## Calculated density of states near the Fermi level, volume per atom and Fermi velocity of crystals that contain platinum

The table below lists the density of states near the Fermi level, volume per atom and Fermi velocity I have calculated so far for 8 crystals that contain platinum, using r2SCAN in VASP 6.6.1.

```
crystal      structure  DOS within 0.2 eV of the Fermi level (states/eV per atom)  volume per atom (Å³)  mean Fermi velocity (×10⁵ m/s)
FeNi2Pt          P-3m1                                                      1.091                 12.41                           3.048
GaFe2Pt          F-43m                                                      0.500                 13.24                           4.753
VPt             P4/mmm                                                      0.623                 14.04                           4.926
NiPtW2            Pmm2                                                      0.655                 14.34                           3.948
PtMo              Pmma                                                      0.663                 15.17                           3.989
Pt2TeSe         P4/mmm                                                      0.496                 19.84                          11.196
ZnPtTeSe        P4/mmm                                                      0.283                 20.34                          10.963
InTlPt    half-Heusler                                                      0.439                 23.21                           9.320
```

FeNi2Pt comes out with the highest density of states near the Fermi level in the table, 1.091 states/eV per atom, while the lowest density of states near the Fermi level, 0.283 states/eV per atom, belongs to ZnPtTeSe. Broadly, a crystal with a higher density of states near the Fermi level has a lower Fermi velocity in these results.

The trend fails for VPt and GaFe2Pt. VPt leads in density of states near the Fermi level, 0.623 states/eV per atom to 0.500 states/eV per atom, and yet its Fermi velocity of 4.926 ×10⁵ m/s is higher than the 4.753 ×10⁵ m/s of GaFe2Pt. I compared GaFe2Pt and Pt2TeSe, whose density of states near the Fermi level is almost the same at 0.500 states/eV per atom and 0.496 states/eV per atom. Their Fermi velocity, however, is clearly different, 4.753 ×10⁵ m/s for the first and 11.196 ×10⁵ m/s for the second.